## Calculated minimum direct gaps for crystals that contain hafnium

The table lists the minimum direct gaps of 8 crystals that contain hafnium, calculated with SCAN in VASP. The structures were not relaxed with the method used here but were obtained earlier with r2SCAN. No calculation is involved in the mean atomic mass, which follows from the composition given by the formula.

```
crystal,structure,minimum direct gap (eV),mean atomic mass (u)
HfO2,rutile,4.40,70.2
Ca2ZrHfO6,P4/mmm,4.34,44.6
Sr2ZrHfO6,P4/mmm,4.32,54.1
Ba2ZrHfO6,P4/mmm,4.04,64.0
BaSrZrHfO6,F-43m,3.96,59.1
Ca3HfGeO7,I4mm,3.95,40.3
HfTi2Pb3O9,Pmm2,2.62,69.3
LiHf2AlO6,P4/mmm,0.73,48.7
```

Of the crystals listed, HfO2 has the largest minimum direct gap, 4.40 eV, and LiHf2AlO6 has the smallest, 0.73 eV. In this set of crystals, mean atomic mass and minimum direct gap appear to be unrelated. In the series Ca2ZrHfO6 4.34 eV, Sr2ZrHfO6 4.32 eV, Ba2ZrHfO6 4.04 eV, one element is replaced at each step by the next element down its group, and the minimum direct gap decreases every time. The 4 crystals that contain zirconium have a mean minimum direct gap of 4.17 eV. For the others the mean is 2.93 eV.